# Results for crystals with the rock-salt structure: effective electron mass, lattice parameter a and density

Each of the 7 crystals with the rock-salt structure in the table has been treated with PBE+D3 in CP2K, and the effective electron mass, lattice parameter a and density given there are the results of these calculations.

```
crystal,electron mass (mₑ),a (Å),density (g/cm³)
BaO,0.49,5.5645,5.911
CaS,0.41,5.6826,2.611
SrO,0.51,5.1674,4.988
LiF,0.86,4.0047,2.683
KBr,0.39,6.7132,2.613
NaF,0.56,4.6614,2.753
CaO,0.56,4.7994,3.369
```

At the upper end of the lattice parameter a values stands KBr with 6.7132 Å. The lower end is held by LiF, with 4.0047 Å. Where the effective electron mass is larger, the lattice parameter a is usually smaller. Along CaO 4.7994 Å, SrO 5.1674 Å, BaO 5.5645 Å, where only one element changes as one goes down its group, the lattice parameter a grows from each member to the next.